For 10 crystals that contain selenium, the band gaps were calculated with PBEsol+D3, using GPAW 26.7.0, and are summarised in the table. The crystal structures had been relaxed beforehand with PBE+D3(BJ). Mean atomic masses were determined from the formulae and are not outputs of the calculations.

| crystal | mean atomic mass (u) | band gap (eV) |
|---|---|---|
| GaAuTeSe (P3m1) | 118.3 | 0.00 |
| Bi2As2Te5Se (P2/m) | 128.5 | 0.00 |
| HgSnTeSe (R3m) | 131.5 | 0.00 |
| GaIn3Se4 (Cm) | 91.3 | 0.24 |
| In8Se5S3 (P3m1) | 88.1 | 0.27 |
| GaInTeSe (R3m) | 97.8 | 0.28 |
| GaIn3Se4 (P2_1/m) | 91.3 | 0.31 |
| BiSbTeSe2 (R3m) | 123.3 | 0.32 |
| Ga8Se5S3 (P3m1) | 65.6 | 0.79 |
| Al8Se5S3 (P3m1) | 44.2 | 1.11 |

A steady decrease of the band gap is seen when one element is replaced by the next in its group: Al8Se5S3 1.11 eV, Ga8Se5S3 0.79 eV, In8Se5S3 0.27 eV. The mean atomic mass and the band gap tend to move in opposite directions, a higher mean atomic mass usually being accompanied by a smaller band gap.

One departure from this is found for BiSbTeSe2 compared with GaIn3Se4 (Cm). The mean atomic mass is higher for BiSbTeSe2 (123.3 u against 91.3 u), but the band gap is larger (0.32 eV against 0.24 eV). A mean band gap of 0.72 eV is obtained for the 3 crystals that contain sulfur, compared with 0.16 eV for the rest.

Band gaps calculated with PBEsol+D3 are usually smaller than measured ones. Some of the crystals considered exist only on paper. Calculations of this kind do not settle whether all of them can be made.